The table lists the maximum zone-centre phonon frequency without LO shift, bulk modulus and volume per atom of 16 crystals of space group P2/m that contain indium. All values were calculated with MACE-MPA-0 in MACE.

<table>
<tr><th>crystal</th><th>max. phonon at Γ, no LO shift (cm⁻¹)</th><th>bulk modulus (GPa)</th><th>volume per atom (Å³)</th></tr>
<tr><td>GaInB2N4</td><td>1711</td><td>131.4</td><td>11.69</td></tr>
<tr><td>Al2GaInN4</td><td>680</td><td>232.3</td><td>9.99</td></tr>
<tr><td>ScIn3Cu4O8</td><td>659</td><td>112.0</td><td>14.09</td></tr>
<tr><td>GaIn3Cu4O8</td><td>650</td><td>118.5</td><td>13.62</td></tr>
<tr><td>Sc5InN6</td><td>626</td><td>187.7</td><td>11.69</td></tr>
<tr><td>LuSc2InN4</td><td>596</td><td>183.9</td><td>12.18</td></tr>
<tr><td>Y6ScInN8</td><td>559</td><td>156.0</td><td>14.16</td></tr>
<tr><td>Y2GaInN4</td><td>543</td><td>145.1</td><td>13.05</td></tr>
<tr><td>Li2GaInO4</td><td>539</td><td>106.8</td><td>10.23</td></tr>
<tr><td>Al3In3Ni4</td><td>338</td><td>104.3</td><td>16.00</td></tr>
<tr><td>Y2Sc2AlInP6</td><td>328</td><td>88.6</td><td>20.39</td></tr>
<tr><td>Al5In</td><td>250</td><td>64.7</td><td>18.10</td></tr>
<tr><td>Y2Sc2AlInAs6</td><td>217</td><td>76.5</td><td>22.40</td></tr>
<tr><td>In3Ni4Ag3</td><td>208</td><td>86.9</td><td>17.42</td></tr>
<tr><td>In2NiAg</td><td>198</td><td>73.1</td><td>20.42</td></tr>
<tr><td>Y2Sc2AlInSb6</td><td>183</td><td>54.9</td><td>27.52</td></tr>
</table>

- In bulk modulus, Al2GaInN4 leads the table with 232.3 GPa. Y2Sc2AlInSb6 comes last with 54.9 GPa.
- The bulk modulus tends to fall as the volume per atom rises. It is mostly lower where the volume per atom is larger.
- Y6ScInN8 is an exception. Its volume per atom is larger than that of Li2GaInO4, 14.16 Å³ against 10.23 Å³. Yet its bulk modulus is higher, 156.0 GPa against 106.8 GPa.
- Averaged over the 6 crystals that contain nitrogen, the bulk modulus is 172.7 GPa. Averaged over the others, it is 88.6 GPa.
- The series Y2Sc2AlInP6 88.6 GPa, Y2Sc2AlInAs6 76.5 GPa, Y2Sc2AlInSb6 54.9 GPa replaces one element by the next one down its group. The bulk modulus drops with every replacement.